## Effective hole mass and band gap, computed for crystals that contain silicon

Below you'll find the effective hole mass and band gap of 11 crystals that contain silicon. Everything was calculated in VASP at the PBEsol level. Measured band gaps are usually larger than those calculated with PBEsol.

| crystal | structure | hole mass (mₑ) | band gap (eV) |
|---|---|---|---|
| MgSiO3 | C2/c | 3.3 | 4.57 |
| Ba3TaGa3Si2O14 | P321 | 3.0 | 3.80 |
| ZrZn2SiO6 | R3 | 3.0 | 3.47 |
| YNbSiGeO8 | I-4m2 | 2.9 | 2.92 |
| Si2SeS3 | C2 | 1.1 | 2.64 |
| TaSi2BiO8 | I-4m2 | 0.6 | 1.64 |
| Hf2SiPbO8 | Pm | 2.0 | 1.42 |
| Si4GeC5 | I-4 | 0.5 | 1.36 |
| MgCd3SiSnO8 | R3m | 1.3 | 0.91 |
| Cu4SiCS6 | C2 | 0.6 | 0.71 |
| Ru2Si3 | P-4c2 | 0.4 | 0.37 |

In most cases, a crystal with a larger effective hole mass also has a larger band gap. One exception is MgCd3SiSnO8 against TaSi2BiO8: MgCd3SiSnO8 has the larger effective hole mass (1.3 mₑ versus 0.6 mₑ), but its band gap is smaller, 0.91 eV versus 1.64 eV.